### Band gap and formation energy across crystals that contain selenium

I ran 20 crystals that contain selenium through Quantum ESPRESSO 7.5 at the PBEsol level. The table gives their band gap and formation energy.

```
crystal,structure,band gap (eV),formation energy (eV/atom)
K8Se3S,Pm-3m,2.170,-1.08
Rb2SeS2N2O3,Pm,1.042,-0.51
Cu8SeO3,F-43m,0.749,-0.14
NaAsSe2,Cm,0.668,-0.48
CuAgSb2Se4,Pmn2_1,0.580,-0.17
Cd4Te3Se,P-4m2,0.490,-0.40
Cd2TeSe,Pmc2_1,0.456,-0.45
Ge4TeSeS2,Cm,0.196,-0.20
GeSn2Te2Se,P3m1,0.186,-0.26
Mg2Hg3Se5,Imm2,0.184,-0.59
Pb5Se4S,R-3m,0.165,-0.54
TiPtTe2Se2,P3m1,0.000,-0.62
Sb3Se2,P-42_1m,0.000,0.07
TaInSeS,Pmc2_1,0.000,-0.80
AgSbTeSe,R3m,0.000,-0.12
Cd4HgSe5,P3m1,0.000,-0.48
Fe2TeSe,Pmmn,0.000,-0.02
Li4Fe3CoSe8,R-3m,0.000,-0.56
TiSe,Pnma,0.000,-1.21
Cd3Se2S,P-3m1,0.000,-0.48
```

TiSe has the lowest formation energy here, -1.21 eV/atom. At the other end is Sb3Se2, with 0.07 eV/atom. There is no clear trend between formation energy and band gap in these crystals. Of these crystals, 3 contain antimony. Their mean formation energy is -0.07 eV/atom, against -0.52 eV/atom for the rest.